Crystals of space group Fm-3m that contain chlorine: density, maximum atomic spin moment and lattice parameter a

Using PBE as implemented in VASP 6.6.1, the density, maximum atomic spin moment and lattice parameter a of 11 crystals of space group Fm-3m that contain chlorine were calculated. The results are shown below.

\begin{tabular}{lrrr}
\hline
crystal & density (g/cm³) & max. spin moment of an atom (μB) & a (Å) \\
\hline
Li6CoCl8 & 2.35 & 2.499 & 10.282 \\
Li6MnCl8 & 2.27 & 4.435 & 10.360 \\
K2ReCl6 & 3.11 & 2.341 & 10.067 \\
Cs2ReCl6 & 3.70 & 2.339 & 10.603 \\
Li6CuCl8 & 2.38 & 0.527 & 10.273 \\
Na6MnCl8 & 2.18 & 4.460 & 11.322 \\
Li6FeCl8 & 2.31 & 3.508 & 10.313 \\
Rb2MoCl6 & 2.97 & 1.658 & 10.240 \\
Li6NiCl8 & 2.36 & 1.473 & 10.264 \\
K6MnCl8 & 1.93 & 4.477 & 12.548 \\
Cs2MoCl6 & 3.22 & 1.654 & 10.580 \\
\hline
\end{tabular}

- The density ranges from 1.93 g/cm³ for K6MnCl8 to 3.70 g/cm³ for Cs2ReCl6.
- Where the maximum atomic spin moment is larger, the density is mostly lower.
- Not every pair follows the pattern. For Cs2ReCl6 and Li6CuCl8, the maximum atomic spin moments are 2.339 μB and 0.527 μB, so Cs2ReCl6 has the larger maximum atomic spin moment, yet the densities are 3.70 g/cm³ and 2.38 g/cm³, and the density of Cs2ReCl6 is the higher one.
- A further case of this kind is K2ReCl6 compared with Li6NiCl8. Although K2ReCl6 has the larger maximum atomic spin moment of the two, at 2.341 μB against 1.473 μB, its density is higher, at 3.11 g/cm³ against 2.36 g/cm³.
- The series Li6MnCl8 2.27 g/cm³, Na6MnCl8 2.18 g/cm³, K6MnCl8 1.93 g/cm³ replaces one element by the next heavier one in its group, and the density decreases each time.

PBE usually gives volumes slightly larger than measured ones, and so densities that are slightly too low.